Calculations with PBEsol in VASP give the band gap and basal-plane lattice thermal conductivity at 300 K shown here. The set holds 10 crystals of space group R3m.

| crystal | band gap (eV) | basal-plane lattice thermal conductivity at 300 K (W/(m K)) |
|---|---|---|
| Al2In3Sb5 | 0.2 | 11 |
| In5SbAsP3 | 0.0 | 11 |
| Al3B2As3P2 | 0.4 | 23 |
| Si3Sn | 0.0 | 49 |
| Sc3GaInN5 | 1.0 | 8 |
| Ga3B2Sb5 | 0.0 | 20 |
| GaN | 1.8 | 164 |
| Ga5SbAs3P | 0.0 | 21 |
| Al2GaIn2Sb5 | 0.0 | 12 |
| Cd5Te2Se2S | 0.0 | 4 |

Band gap and basal-plane lattice thermal conductivity at 300 K do not follow each other in any clear way in this set. Keep in mind that PBEsol band gaps usually come out smaller than measured band gaps.